# Table of maximum gap near the Fermi level, distance to the site's neighbours and change in volume per atom for point defects in crystals that contain silicon

For 9 point defects in crystals that contain silicon, I calculated the maximum gap near the Fermi level, distance to the site's neighbours and change in volume per atom with PBE as implemented in GPAW. The results are collected in the following table.

| crystal | crystal structure | defect | max. gap near the Fermi level (eV) | mean distance to neighbours (Å) | change in volume (%) |
|---|---|---|---|---|---|
| SiC | zinc blende | Bi-doped, cell of 54 atoms | 1.4 | 2.1484 | 2.171 |
| Si4Ge | Cm | Bi-doped, cell of 30 atoms | 0.5 | 2.6766 | 1.881 |
| Si7Ge | C2/m | 3.57% In | 0.5 | 2.5615 | 1.760 |
| TiPtSi | half-Heusler | Au-doped, cell of 24 atoms | 0.9 | 2.6064 | 0.818 |
| Si2Ge | C2/m | 25% Ga | 0.3 | 2.4574 | 0.526 |
| Si5Ge3 | Cm | 8.33% Al | 0.6 | 2.4569 | 0.340 |
| Si5Ge | P-3m1 | As-doped, cell of 48 atoms | 0.3 | 2.4491 | -0.209 |
| SiGe | Pm | P-doped, cell of 32 atoms | 0.2 | 2.4127 | -0.213 |
| Si6Ge5Sn | Cm | O-doped, cell of 24 atoms | 0.3 | 2.5247 | -0.807 |

Bi-doped SiC has the largest change in volume per atom in the table, at 2.171 %, while the smallest change in volume per atom, -0.807 %, belongs to O-doped Si6Ge5Sn. As a rule, though with some exceptions, I find a larger maximum gap near the Fermi level for crystals whose change in volume per atom is larger. The tendency does not hold for Bi-doped Si4Ge and Au-doped TiPtSi. The change in volume per atom of Bi-doped Si4Ge is larger (1.881 %, against 0.818 % for Au-doped TiPtSi). Its maximum gap near the Fermi level is smaller (0.5 eV, against 0.9 eV).